Here 7 elemental crystals appear with their density, maximum zone-centre phonon frequency without LO shift and mean nearest-neighbour distance, each computed with PET-OMat-S+D3(BJ) using UPET.

| crystal | structure | density (g/cm³) | max. phonon at Γ, no LO shift (cm⁻¹) | mean nearest-neighbour distance (Å) |
|---|---|---|---|---|
| C | diamond | 3.5 | 1260.01 | 1.5410 |
| S | P3_121 | 2.3 | 455.24 | 2.0768 |
| As | R-3m | 5.9 | 249.35 | 2.5385 |
| Se | P3_221 | 5.2 | 207.51 | 2.4325 |
| Se | P3_121 | 5.2 | 206.98 | 2.4324 |
| Te | P3_221 | 6.5 | 135.23 | 2.8876 |
| Te | P3_121 | 6.5 | 133.60 | 2.8869 |

Crystals with a higher density mostly have a larger mean nearest-neighbour distance as well. Compare C with S: C has the higher density (3.5 g/cm³ versus 2.3 g/cm³) but the smaller mean nearest-neighbour distance (1.5410 Å versus 2.0768 Å).